# Calculated values of minimum direct gaps across crystals that contain selenium

For 13 crystals that contain selenium, we report the minimum direct gaps as obtained from calculations with PBEsol+SOC, run in GPAW 26.7.0. The geometries come from an earlier relaxation with PBEsol and were kept as they were for the present calculations. The mean atomic mass is included for reference and comes from the formula, not from the calculations.

| crystal | minimum direct gap (eV) | mean atomic mass (u) |
|---|---|---|
| SrLi4Se2Cl2 (P4/mmm) | 2.838 | 38 |
| MgSe (rock salt) | 2.381 | 52 |
| Zn4SeS3 (P3m1) | 1.453 | 55 |
| CsKMgSe2 (P-4m2) | 1.716 | 71 |
| VCu3Se4 (P-43m) | 1.209 | 70 |
| K2Se (antifluorite) | 2.163 | 52 |
| Na2Se (antifluorite) | 1.904 | 42 |
| SrLi4Se2I2 (P4/mmm) | 1.931 | 59 |
| ZnCd3Se4 (Pm) | 0.473 | 90 |
| Cd4SeS3 (P3m1) | 0.562 | 78 |
| SrLi4Se2Br2 (P4/mmm) | 2.532 | 48 |
| BaSe (rock salt) | 1.825 | 108 |
| MgZnSeS (P3m1) | 1.722 | 50 |

The minimum direct gap ranges from 0.473 eV for ZnCd3Se4 up to 2.838 eV for SrLi4Se2Cl2. Across the table, crystals with a higher mean atomic mass tend to have a smaller minimum direct gap, although the trend is not strict. An example that runs the other way is BaSe, whose mean atomic mass of 108 u is higher than the 70 u of VCu3Se4, while its minimum direct gap, 1.825 eV, is larger than the 1.209 eV found for VCu3Se4. A further exception is MgSe, which has a higher mean atomic mass than Na2Se (52 u against 42 u), yet its minimum direct gap, at 2.381 eV, is larger than that of Na2Se, which is 1.904 eV. The 3 crystals that contain strontium have a mean minimum direct gap of 2.434 eV, compared with 1.541 eV for the rest. The minimum direct gap decreases throughout the series SrLi4Se2Cl2 2.838 eV, SrLi4Se2Br2 2.532 eV, SrLi4Se2I2 1.931 eV, in which only one element changes, going down its group.